**Calculated effective hole mass and band gap of crystals of space group R-3m**

What follows is a table of 7 crystals of space group R-3m together with their effective hole mass and band gap. The values are not measured but calculated, using PBEsol as implemented in SIESTA 5.4.2. The crystal structures used here had been relaxed beforehand with r2SCAN. The mean atomic mass is listed alongside the calculated values, although it follows simply from the composition given by the formula.

```
crystal  mean atomic mass (u)  hole mass (mₑ)  band gap (eV)
ZrHfO4                   55.6             0.7          3.358
Sc4InN5                  36.5             0.4          0.396
TaAgN2                   79.2             0.3          0.754
TaCuN2                   68.1             0.3          0.458
HfSnO4                   60.2             1.1          2.235
HfSiO4                   45.1             0.9          1.648
Y4InN5                   54.0             0.4          0.627
```

A tendency can be seen between the two properties, in that a larger band gap usually comes with a larger effective hole mass. A departure from this tendency is seen for TaAgN2 and Sc4InN5. Of the two, TaAgN2 has the larger band gap, 0.754 eV compared with 0.396 eV, whereas its effective hole mass, 0.3 mₑ, is smaller than the 0.4 mₑ of Sc4InN5. Averaged over the 3 crystals that contain oxygen, the band gap comes to 2.414 eV, compared with 0.559 eV for the remainder. The largest band gap in the table belongs to ZrHfO4 and the smallest to Sc4InN5, the two values being 3.358 eV and 0.396 eV. Calculations with PBEsol commonly underestimate band gaps compared with measurement.